Using VASP with LDA, distance to the site's neighbours, maximum gap near the Fermi level and maximum atomic spin moment were computed for 8 titanium-doped crystals, and these values make up the table below.

```json
[
  {"crystal": "Li2NbBiO6", "crystal structure": "R3", "defect": "Ti-doped, cell of 40 atoms", "mean distance to neighbours (Å)": 1.9646, "max. gap near the Fermi level (eV)": 1.860, "max. spin moment of an atom (μB)": 0.079},
  {"crystal": "Li2TaNbO6", "crystal structure": "R3", "defect": "Ti-doped, cell of 40 atoms", "mean distance to neighbours (Å)": 1.9551, "max. gap near the Fermi level (eV)": 3.320, "max. spin moment of an atom (μB)": 0.126},
  {"crystal": "Ag3SbS3", "crystal structure": "R3c", "defect": "Ti-doped, cell of 28 atoms", "mean distance to neighbours (Å)": 2.2842, "max. gap near the Fermi level (eV)": 0.494, "max. spin moment of an atom (μB)": 0.562},
  {"crystal": "Al3AsP2", "crystal structure": "I-4m2", "defect": "Ti-doped, cell of 30 atoms", "mean distance to neighbours (Å)": 2.4020, "max. gap near the Fermi level (eV)": 1.209, "max. spin moment of an atom (μB)": 0.679},
  {"crystal": "Al3As2P", "crystal structure": "P3m1", "defect": "Ti-doped, cell of 36 atoms", "mean distance to neighbours (Å)": 2.4547, "max. gap near the Fermi level (eV)": 0.983, "max. spin moment of an atom (μB)": 0.693},
  {"crystal": "ScZnAlO4", "crystal structure": "R3m", "defect": "Ti-doped, cell of 28 atoms", "mean distance to neighbours (Å)": 2.0416, "max. gap near the Fermi level (eV)": 3.112, "max. spin moment of an atom (μB)": 0.715},
  {"crystal": "LuScO3", "crystal structure": "P3m1", "defect": "Ti-doped, cell of 30 atoms", "mean distance to neighbours (Å)": 1.9819, "max. gap near the Fermi level (eV)": 3.168, "max. spin moment of an atom (μB)": 0.724},
  {"crystal": "AlGa2InO6", "crystal structure": "R3", "defect": "Ti-doped, cell of 40 atoms", "mean distance to neighbours (Å)": 2.0454, "max. gap near the Fermi level (eV)": 3.141, "max. spin moment of an atom (μB)": 0.749}
]
```

Distance to the site's neighbours and maximum gap near the Fermi level tend to move in opposite directions here, a larger distance to the site's neighbours mostly coming with a smaller maximum gap near the Fermi level. Against the tendency, Ti-doped AlGa2InO6 combines a larger distance to the site's neighbours than Ti-doped Li2NbBiO6 (2.0454 Å against 1.9646 Å) with a maximum gap near the Fermi level that is larger (3.141 eV against 1.860 eV). Among the crystals, 5 contain oxygen. Their mean distance to the site's neighbours is 1.9977 Å, while that of the others is 2.3803 Å. Reading down the column, Ti-doped Al3As2P has the largest distance to the site's neighbours, 2.4547 Å, and Ti-doped Li2TaNbO6 the smallest, 1.9551 Å. For Ti-doped Li2NbBiO6 the distance to the site's neighbours is 1.9646 Å, for Ti-doped Li2TaNbO6 it is 1.9551 Å, nearly equal. Their maximum gap near the Fermi level, however, is 1.860 eV and 3.320 eV respectively.